**Crystals that contain tantalum: minimum optical phonon frequency and mean nearest-neighbour distance**

This table lists the minimum optical phonon frequency and mean nearest-neighbour distance of 18 crystals that contain tantalum, calculated with SevenNet-l3i5 in SevenNet 0.13.0. Mean atomic masses are included for reference. They follow from the formula of each crystal.

```
crystal     structure  min. optical phonon at Γ (cm⁻¹)  mean atomic mass (u)  mean nearest-neighbour distance (Å)
TaW5             Cmmm                             86.9                   183                                 2.75
TaW6             Fmmm                             35.3                   183                                 2.75
TaGa2Ni        I4/mmm                           −153.5                    95                                 2.72
TaGa6W           C2/m                             50.8                    98                                 2.67
TaWSi3Ge         P4mm                             96.4                    87                                 2.66
LaTaTe2O2        R-3m                             39.7                   101                                 2.64
TaCoIrSi2        Cmme                            −32.2                    98                                 2.37
HfTaC2         P4/mmm                            124.4                    96                                 2.27
Ba3Hf2TaO9     P4/mmm                             66.0                    73                                 2.25
ZrTaNb2N4        Pmm2                            122.6                    64                                 2.22
Ta2WN3            R32                             66.0                    98                                 2.20
Na3Ta2NbO9      P-3m1                           −107.5                    45                                 2.16
Sr2ScTaO6        Amm2                             55.7                    50                                 2.13
TaAlSn2O6      P4/mmm                           −127.2                    54                                 2.09
Ta8Ag2O21        C2/m                             37.8                    64                                 2.00
La2TaNbO8          C2                             95.6                    57                                 2.00
MgHfTa2O8          C2                             71.7                    58                                 1.95
TaBO4        I4_1/amd                            154.4                    43                                 1.58
```

In general, a higher mean atomic mass is accompanied by a larger mean nearest-neighbour distance, with some exceptions. Ta2WN3 and TaWSi3Ge run against the tendency: with a mean atomic mass of 98 u against 87 u, Ta2WN3 has the higher mean atomic mass, whereas its mean nearest-neighbour distance, 2.20 Å against 2.66 Å, is smaller. Another exception is found for MgHfTa2O8 and Na3Ta2NbO9. Of the two, MgHfTa2O8 has the higher mean atomic mass, at 58 u against 45 u, while its mean nearest-neighbour distance (1.95 Å) is smaller than that of Na3Ta2NbO9 (2.16 Å). Where a phonon frequency in the table is negative, it should be read as an imaginary frequency. This indicates that the structure is unstable in the form considered.